For 9 point defects in crystals that contain nitrogen, the change in volume per atom, distance to the site's neighbours and substitution energy were calculated with MACE-MPA-0 using MACE. The values are given below.

| crystal | crystal structure | defect | change in volume (%) | mean distance to neighbours (Å) | substitution energy (eV) |
|---|---|---|---|---|---|
| Al5InN6 | P3m1 | Si-doped, cell of 48 atoms | 2.4 | 2.37 | 4.556 |
| Ti5C2N3 | C2/m | O-doped, cell of 30 atoms | −0.2 | 2.20 | −3.525 |
| Zr2HfNbN4 | P-6m2 | C-doped, cell of 32 atoms | 0.5 | 2.26 | 1.629 |
| Zr4Ti4N5 | P-4m2 | Pb-doped, cell of 26 atoms | 2.1 | 2.67 | 2.097 |
| HfTi2N3 | I4/mmm | Zr-doped, cell of 30 atoms | 0.4 | 2.23 | 0.427 |
| Hf2CN | C2/m | B-doped, cell of 32 atoms | 0.8 | 2.32 | 1.284 |
| HfN | rock salt | V-doped, cell of 32 atoms | −1.0 | 2.24 | 1.417 |
| AlIn3N4 | Cm | Si-doped, cell of 32 atoms | 3.3 | 2.42 | 2.829 |
| CaN2 | I4/mmm | C-doped, cell of 24 atoms | 0.7 | 1.20 | −0.004 |

Where a crystal has a larger distance to the site's neighbours than another, its change in volume per atom is in most cases larger as well. Exceptions exist, such as V-doped HfN compared with C-doped CaN2. The distance to the site's neighbours of V-doped HfN (2.24 Å) is larger than that of C-doped CaN2 (1.20 Å), but its change in volume per atom (−1.0 %) is smaller than 0.7 %. Averaged over the 4 crystals that contain hafnium, the change in volume per atom comes to 0.2 %, while the other crystals give a mean of 1.7 %. In terms of change in volume per atom, Si-doped AlIn3N4 comes out on top with 3.3 %, and V-doped HfN at the bottom with −1.0 %.